Listed here are 9 crystals that contain yttrium together with their band gap and minimum optical phonon frequency, which were computed with PBE using the unnamed plane-wave code.

```
crystal    structure  band gap (eV)  min. optical phonon at Γ (cm⁻¹)
CsYWMoO8        P3m1            4.2                               31
YTaO4           P2/c            4.1                              107
YScAl2O6      P2_1/c            3.3                             -118
YInO3            R32            2.5                              128
YGa5N6          P3m1            1.5                               33
YScGa2N4          Cm            1.3                             -218
Sr2YInTe5     Cmc2_1            0.9                               31
YAlIn2N4          Cm            0.7                               94
YGa5Co        P4/mmm            0.0                               84
```

Across these entries, the minimum optical phonon frequency does not follow the band gap in any recognizable way. Among the 3 crystals that contain indium, the minimum optical phonon frequency averages 84 cm⁻¹, whereas the others give a mean of -14 cm⁻¹. Among the entries, YInO3 has the highest minimum optical phonon frequency at 128 cm⁻¹, while YScGa2N4 has the lowest, at -218 cm⁻¹. The phonon frequencies are listed with imaginary values written as negative numbers, so any negative entry shows that the structure is unstable in this form.